## Crystals that contain oxygen: mean nearest-neighbour distance and density

We calculated mean nearest-neighbour distance and density for 12 crystals that contain oxygen. The method was SevenNet-l3i5. The program was SevenNet 0.13.0. The results are listed below. The column of mean atomic mass comes from the chemical formula alone.

| crystal | structure | mean nearest-neighbour distance (Å) | density (g/cm³) | mean atomic mass (u) |
|---|---|---|---|---|
| Gd2O3 | C2/m | 2.2877 | 8.15 | 72 |
| WSnO4 | I4_1md | 2.0655 | 8.11 | 61 |
| Ce2ZrCoO6 | Fm-3m | 2.1256 | 6.84 | 53 |
| Sr2HfSnO6 | P4/m | 2.1934 | 6.80 | 57 |
| La4N2O3 | Pnnm | 2.4083 | 6.60 | 70 |
| ZnCdO2 | Pmc2_1 | 2.0594 | 5.97 | 52 |
| SrCaSn2O6 | Fm-3m | 2.2137 | 5.60 | 46 |
| CaPdO2 | P4/mmm | 2.1749 | 5.58 | 45 |
| ScInO3 | R32 | 2.1190 | 5.46 | 42 |
| LaNb2InO7 | I-4m2 | 2.0923 | 4.99 | 50 |
| MoTeO6 | P4cc | 1.8866 | 4.86 | 40 |
| Al2SnO5 | P-1 | 1.8970 | 4.79 | 32 |

The density ranges from 4.79 g/cm³ for Al2SnO5 to 8.15 g/cm³ for Gd2O3. Where the mean atomic mass is higher, the density is usually higher too. La4N2O3 and Ce2ZrCoO6 are one exception to this. The mean atomic mass of La4N2O3 is higher (70 u against 53 u). Its density is lower (6.60 g/cm³ against 6.84 g/cm³). Compared with Ce2ZrCoO6, the crystal La4N2O3 has heavier atoms and a lower density. More room per atom explains this. The volumes per atom are 17.66 Å³ for La4N2O3 and 12.78 Å³ for Ce2ZrCoO6.